We calculate the birefringence, electronic permittivity and minimum direct gap of 9 crystals that contain hafnium. We use PBEsol and run the calculations in Quantum ESPRESSO. The table below shows the results. The crystal structures come from an earlier relaxation with PBE. The column of mean atomic mass needs no calculation. The formula determines it.

| crystal | structure | mean atomic mass (u) | birefringence, extraordinary less ordinary index | electronic relative permittivity | minimum direct gap (eV) |
|---|---|---|---|---|---|
| Li2HfF6 | P-31m | 34.0 | 0.009 | 2.272 | 7.7 |
| Mg4HfN4 | P-43m | 36.9 | 0.000 | 5.665 | 2.6 |
| HfSiO4 | F-43m | 45.1 | 0.000 | 2.235 | 4.9 |
| HfTiO4 | F-43m | 48.4 | 0.000 | 2.688 | 4.0 |
| ZrHfO4 | P-4m2 | 55.6 | −0.134 | 5.268 | 4.3 |
| HfSnO4 | F-43m | 60.2 | 0.000 | 2.293 | 3.7 |
| HfO2 | P4_2/nmc | 70.2 | −0.115 | 4.988 | 4.8 |
| HfO2 | I4_1/amd | 70.2 | −0.020 | 4.059 | 4.7 |
| HfPtSi | half-Heusler | 133.9 | 0.000 | 15.586 | 2.1 |

The electronic permittivity of HfPtSi is 15.586. This is the highest value here. The lowest value belongs to HfSiO4, at 2.235. Crystals with a higher electronic permittivity mostly have a smaller minimum direct gap. HfSnO4 has an electronic permittivity of 2.293 and a minimum direct gap of 3.7 eV. HfO2 (P4_2/nmc) has a higher electronic permittivity, 4.988. Its minimum direct gap, 4.8 eV, is nonetheless larger. This pair goes against the trend. Li2HfF6 and HfSiO4 match closely in electronic permittivity, at 2.272 and 2.235. In minimum direct gap they differ clearly, with 7.7 eV and 4.9 eV.